This table holds calculated band gaps for 11 crystals that contain cadmium. The calculations were done in VASP 6.6.1 at the RS-DDH level. The crystal structures had been relaxed with r2SCAN before these calculations. The mean atomic mass in the table is not a result of the calculations. It follows directly from the formula.

| crystal | structure | band gap (eV) | mean atomic mass (u) |
|---|---|---|---|
| Mg3Cd2O5 | Immm | 3.38 | 37.77 |
| MgCdSeS | Pmm2 | 2.87 | 61.94 |
| BeCdSeS | Pmm2 | 2.61 | 58.11 |
| ZnCdSeS | Pmm2 | 1.97 | 72.21 |
| Cd3HgS4 | P3m1 | 1.67 | 83.26 |
| Cd3TeS2 | I-4m2 | 1.32 | 88.16 |
| CdTe | zinc blende | 1.30 | 120.00 |
| ZnCdHgSe3 | Imm2 | 0.96 | 102.55 |
| ZnCdHgTe3 | Imm2 | 0.92 | 126.86 |
| Cd3HgSe4 | P3m1 | 0.91 | 106.71 |
| Cd3HgTe4 | P3m1 | 0.87 | 131.03 |

If one sorts the crystals by mean atomic mass, the band gap mostly moves the other way: a higher mean atomic mass tends to come with a smaller band gap. The tendency does not hold for MgCdSeS and BeCdSeS. With 61.94 u against 58.11 u, MgCdSeS has the higher mean atomic mass, but with 2.87 eV against 2.61 eV, its band gap is larger. The largest band gap in the table belongs to Mg3Cd2O5, at 3.38 eV. The smallest belongs to Cd3HgTe4, at 0.87 eV. Along Cd3HgS4 1.67 eV, Cd3HgSe4 0.91 eV, Cd3HgTe4 0.87 eV, where only one element moves down its group, the band gap falls step by step.